## Maximum shift of a host atom and defect formation energy of lithium vacancies

Using UPET with PET-OMat-S, maximum shift of a host atom and defect formation energy were calculated for 16 lithium vacancies. The table gives the results.

| crystal | crystal structure | defect | max. shift of a host atom (Å) | defect formation energy (eV) |
|---|---|---|---|---|
| Li2TaNbO6 | R3 | Li vacancy (site 2 of 2), cell of 39 atoms | 0.208 | 4.2 |
| NaLiNb2O6 | R3 | Li vacancy, cell of 39 atoms | 0.149 | 3.9 |
| Li4BrCl3 | Cmmm | Li vacancy (next to 1 Br and 5 Cl), cell of 31 atoms | 0.240 | 3.4 |
| Li3BS3 | Pnma | Li vacancy (site 2 of 2), cell of 27 atoms | 0.122 | 2.8 |
| Li6WSiS8 | P-42m | Li vacancy (site 2 of 3), cell of 31 atoms | 0.165 | 2.7 |
| LiH | rock salt | Li vacancy, cell of 53 atoms | 0.159 | 2.0 |
| K4Li2AsP | Amm2 | Li vacancy, −3% biaxial strain in the (001) plane, cell of 31 atoms | 0.238 | 1.4 |
| Li3N | P6/mmm | Li vacancy (6-fold site), cell of 31 atoms | 0.529 | 1.1 |
| LiMnAs | P4/nmm | Li vacancy, cell of 23 atoms | 0.032 | 0.8 |
| Li6BiSb | R-3m | Li vacancy (next to 1 Bi, 10 Li and 3 Sb), −0.5% biaxial strain in the (0001) plane, cell of 31 atoms | 1.073 | 0.8 |
| LiIn2Ru | Heusler | Li vacancy, cell of 31 atoms | 0.117 | 0.7 |
| LiAl2Ir | Heusler | Li vacancy, cell of 31 atoms | 0.104 | 0.6 |
| LiMgSb | half-Heusler | Li vacancy, cell of 23 atoms | 0.500 | 0.5 |
| Ba3LiN | P6_3/mmc | Li vacancy, cell of 29 atoms | 0.089 | 0.2 |
| Li2Ga | Cmcm | Li vacancy (8-fold site), cell of 35 atoms | 0.669 | 0.2 |
| LiBr | rock salt | Li vacancy, cell of 53 atoms | 0.100 | −1.2 |

Of all entries, the Li vacancy in Li6BiSb has the largest maximum shift of a host atom (1.073 Å) and the Li vacancy in LiMnAs the smallest (0.032 Å). No clear relation between maximum shift of a host atom and defect formation energy shows up in this table. The defects are neutral. Their energies are for atoms exchanged with the pure elements.